The following table gives the maximum atomic spin moments for 9 crystals that contain antimony. The values are results of PBEsol calculations run in Quantum ESPRESSO. Unlike the other columns, the mean atomic mass is derived from the formula alone and not from the calculations.

```
crystal     structure  max. spin moment of an atom (μB)  mean atomic mass (u)
BaVSb2         I4/mmm                              1.41                107.95
MnSb             Cmcm                              2.61                 88.35
Mn2CuAgSb2      P-4m2                              3.53                 87.47
MnCuSb          I-4m2                              3.81                 80.08
MnCoSb          I-4m2                              3.22                 78.54
MnNi2Sb         Pm-3m                              3.40                 73.52
MnAlSbS           R3m                              4.12                 58.94
InNi2SbO6          R3                              1.38                 45.00
Fe3SbO6            R3                              3.35                 38.53
```

The crystals MnAlSbS and InNi2SbO6 mark the two ends of the range in maximum atomic spin moment, with 4.12 μB and 1.38 μB, respectively. Within this set, the maximum atomic spin moment shows no evident dependence on the mean atomic mass. A comparison of group means shows that the 6 crystals that contain manganese average 3.45 μB in maximum atomic spin moment, and the others 2.05 μB.